In the following table, 8 point defects in crystals that contain niobium are compared by their distance to the site's neighbours and density of states near the Fermi level, each value calculated with PBEsol in the unnamed plane-wave code.

| crystal | crystal structure | defect | mean distance to neighbours (Å) | DOS within 0.4 eV of the Fermi level (states/eV per atom) |
|---|---|---|---|---|
| Nb3Ir | Pm-3n | Au-doped, cell of 32 atoms | 2.900 | 0.80 |
| Nb3In | Pm-3n | Ga-doped, cell of 32 atoms | 2.860 | 1.29 |
| HfNbTe2SeS | – | As-doped, sheet, cell of 36 atoms | 2.594 | 0.46 |
| TaNbVN3 | P-6 | 16.7% S | 2.316 | 0.40 |
| Nb4WCN4 | P3m1 | F-doped, cell of 40 atoms | 2.287 | 0.23 |
| Nb2WSi3C6 | P3m1 | As-doped, cell of 48 atoms | 2.232 | 0.29 |
| NbB | Cmcm | Ga-doped, cell of 28 atoms | 2.103 | 0.25 |
| Nb4O5 | P4_2/nmc | W-doped, cell of 36 atoms | 2.100 | 0.28 |

A tendency can be seen for the distance to the site's neighbours to be larger in crystals whose density of states near the Fermi level is higher. For W-doped Nb4O5 and F-doped Nb4WCN4 the tendency does not hold. With 0.28 states/eV per atom, the density of states near the Fermi level of W-doped Nb4O5 is higher than the 0.23 states/eV per atom of F-doped Nb4WCN4, yet its distance to the site's neighbours, 2.100 Å, is smaller than 2.287 Å. Among these crystals, the largest distance to the site's neighbours belongs to Au-doped Nb3Ir (2.900 Å) and the smallest distance to the site's neighbours to W-doped Nb4O5 (2.100 Å).